The table below lists the density and volume per atom of 16 crystals that contain gadolinium, as calculated with PET-OMat-S in UPET 0.3.1. The mean atomic mass listed for each crystal is fixed by its formula rather than computed.

| crystal | density (g/cm³) | mean atomic mass (u) | volume per atom (Å³) |
|---|---|---|---|
| GdNi2B2C (I4/mmm) | 7.753 | 51.4 | 11.0 |
| GdGa3O6 (R3) | 6.849 | 46.2 | 11.2 |
| Gd2Ti2O7 (Fd-3m) | 6.433 | 47.5 | 12.3 |
| Gd2WSiO8 (I-4) | 7.327 | 54.5 | 12.4 |
| Gd3RuO7 (Cmcm) | 7.724 | 62.3 | 13.4 |
| Gd2O3 (P-3m1) | 8.320 | 72.5 | 14.5 |
| LaGdCo4 (F-43m) | 9.370 | 88.6 | 15.7 |
| GdFe2 (cubic Laves) | 9.364 | 89.6 | 15.9 |
| GdC (rock salt) | 8.303 | 84.6 | 16.9 |
| GdCr2Ge2 (I4/mmm) | 7.917 | 81.3 | 17.1 |
| GdRh2 (cubic Laves) | 11.105 | 121.0 | 18.1 |
| GdAg2Si2 (I4/mmm) | 7.568 | 85.8 | 18.8 |
| Gd2AlCo2As (P4mm) | 7.696 | 89.0 | 19.2 |
| LiGdSe2 (R-3m) | 5.589 | 80.5 | 23.9 |
| GdSn3 (Cu3Au type) | 8.016 | 128.3 | 26.6 |
| GdY (WC type) | 6.201 | 123.1 | 33.0 |

The smallest volume per atom was calculated for GdNi2B2C, 11.0 Å³, whereas GdY reaches the largest volume per atom in the set, 33.0 Å³. The mean atomic masses roughly follow the volumes per atom, with the higher mean atomic masses found mostly among the crystals of larger volume per atom. A counterexample is LiGdSe2, whose volume per atom (23.9 Å³) is larger than that of GdFe2 (15.9 Å³) but whose mean atomic mass (80.5 u) is lower than the value for GdFe2 (89.6 u). For GdCr2Ge2 and LaGdCo4, the tendency is not followed either. GdCr2Ge2 is found to have the larger volume per atom of the two (17.1 Å³ and 15.7 Å³, respectively), whereas the mean atomic mass calculated for GdCr2Ge2 (81.3 u) is lower than that calculated for LaGdCo4 (88.6 u).